Change in volume per atom and distance to the site's neighbours for a set of indium-doped crystals

The table lists the change in volume per atom and distance to the site's neighbours of 11 indium-doped crystals, calculated with r2SCAN in VASP.

| crystal | crystal structure | defect | change in volume (%) | mean distance to neighbours (Å) |
|---|---|---|---|---|
| PbSe2 | I4/mcm | In-doped, cell of 24 atoms | −0.883 | 3.16 |
| Mg2Hf3O8 | P6_3mc | In-doped, cell of 26 atoms | 3.502 | 2.22 |
| SiC | P6_3mc | In-doped, cell of 32 atoms | 3.205 | 2.12 |
| MgSnSb2 | R3m | In-doped, cell of 28 atoms | −0.117 | 2.89 |
| AlCo2Si2 | P-3m1 | In-doped, cell of 45 atoms | 1.588 | 2.46 |
| Si5GeSnC5 | R3 | In-doped, cell of 24 atoms | 3.798 | 2.16 |
| SrF2 | fluorite | In-doped, cell of 24 atoms | −1.059 | 2.47 |
| AlGeP | P3m1 | In-doped, cell of 24 atoms | 2.004 | 2.58 |
| Ag | fcc | In-doped, cell of 27 atoms | 1.069 | 2.93 |
| Cd2TeSe | R3m | In-doped, cell of 28 atoms | 1.290 | 2.76 |
| TlPbI3 | Cmcm | In-doped, cell of 30 atoms | −1.236 | 3.14 |

Distance to the site's neighbours and change in volume per atom are negatively correlated in this set: crystals whose distance to the site's neighbours is larger mostly have a smaller change in volume per atom. This does not apply to every pair. In-doped Ag has a larger distance to the site's neighbours than In-doped SrF2 (2.93 Å and 2.47 Å) and nevertheless a larger change in volume per atom (1.069 % and −1.059 %).